Calculated change in volume per atom and substitution energy of point defects in crystals that contain germanium

The 14 point defects in crystals that contain germanium in the table are listed with their change in volume per atom and substitution energy. These were obtained from calculations with PET-OMat-S+D3(BJ) in UPET.

| crystal | crystal structure | defect | change in volume (%) | substitution energy (eV) |
|---|---|---|---|---|
| Sr2GeS4 | P2_1/m | Ca-doped, cell of 28 atoms | −1.2 | 0.45 |
| Zn2GeSnO6 | R3 | Ga-doped, cell of 40 atoms | −0.7 | −0.25 |
| Ru4Si3Ge | R3 | Mn-doped, cell of 32 atoms | −0.6 | 0.43 |
| GeC7 | P-43m | Si-doped, cell of 64 atoms | −0.5 | −2.15 |
| Ge | diamond | Ru-doped, cell of 54 atoms | −0.3 | 1.79 |
| CdCu2GeS4 | Pmn2_1 | Ga-doped, cell of 32 atoms | 0.1 | −0.73 |
| Si2GeO6 | C2 | Ga-doped, cell of 36 atoms | 0.8 | 4.88 |
| Si3Ge3N8 | Imm2 | B-doped, cell of 28 atoms | 0.8 | 3.43 |
| Ge3N4 | P6_3/m | Ga-doped, cell of 28 atoms | 0.9 | 0.63 |
| Ge2SnO6 | C2/c | Bi-doped, cell of 36 atoms | 1.5 | 2.28 |
| GeO2 | P3_121 | In-doped, cell of 27 atoms | 2.6 | 2.94 |
| MgZnGeO4 | Imma | Au-doped, cell of 28 atoms | 3.3 | 4.84 |
| SiGe3N4O2 | P1 | Se-doped, cell of 30 atoms | 3.7 | 2.76 |
| Si2Ge3SnN8 | R3m | Sb-doped, cell of 28 atoms | 3.8 | 3.75 |

A higher substitution energy generally goes with a larger change in volume per atom. Ga-doped Si2GeO6 and Se-doped SiGe3N4O2 run against this tendency. Ga-doped Si2GeO6 has the higher substitution energy, 4.88 eV against 2.76 eV, but its change in volume per atom, 0.8 %, is smaller than the 3.7 % of Se-doped SiGe3N4O2. Of the crystals in the table, 4 contain nitrogen. Their mean change in volume per atom is 2.3 %, against 0.5 % for the remaining ones. Convention: neutral defects, with energies for atoms exchanged with the pure elements.